### Point defects in crystals that contain selenium: calculated substitution energy, distance to the site's neighbours and density of states near the Fermi level

Listed below are 10 point defects in crystals that contain selenium together with their substitution energy, distance to the site's neighbours and density of states near the Fermi level. These quantities were computed at the rev-vdW-DF2 level, and VASP was used for all calculations.

\begin{tabular}{lrrrrr}
\hline
crystal & crystal structure & defect & substitution energy (eV) & mean distance to neighbours (Å) & DOS within 0.4 eV of the Fermi level (states/eV per atom) \\
\hline
NbSe2 & P-6m2 & As-doped, cell of 36 atoms & 1.56 & 2.59 & 0.75 \\
TiTeSe & P-6m2 & P-doped, cell of 24 atoms & 0.45 & 2.42 & 0.70 \\
NbMoTe2Se2 & P3m1 & Al-doped, cell of 24 atoms & 1.66 & 2.76 & 0.60 \\
NiTeSe & P3m1 & Co-doped, cell of 27 atoms & -0.02 & 2.46 & 0.50 \\
TiPbSe2S2 & P3m1 & Nb-doped, cell of 24 atoms & -3.41 & 2.54 & 0.45 \\
TaWSe4 & P-6m2 & Mo-doped, cell of 24 atoms & -0.41 & 2.56 & 0.39 \\
MoSnSe4 & P-6m2 & As-doped, cell of 24 atoms & 0.96 & 2.60 & 0.35 \\
NbRhTe2Se2 & Pm & Cl-doped, cell of 24 atoms & -0.07 & 2.57 & 0.34 \\
PtSe2 & CdI2 type & Ag-doped, cell of 27 atoms & 1.26 & 2.67 & 0.33 \\
NbMo3Se8 & P-6m2 & S-doped, cell of 36 atoms & -0.47 & 2.42 & 0.24 \\
\hline
\end{tabular}

A higher substitution energy is generally accompanied by a larger distance to the site's neighbours, although the trend is not strict. An exception is found for P-doped TiTeSe and Mo-doped TaWSe4. The substitution energy of P-doped TiTeSe is higher (0.45 eV against -0.41 eV), yet its distance to the site's neighbours is smaller (2.42 Å against 2.56 Å).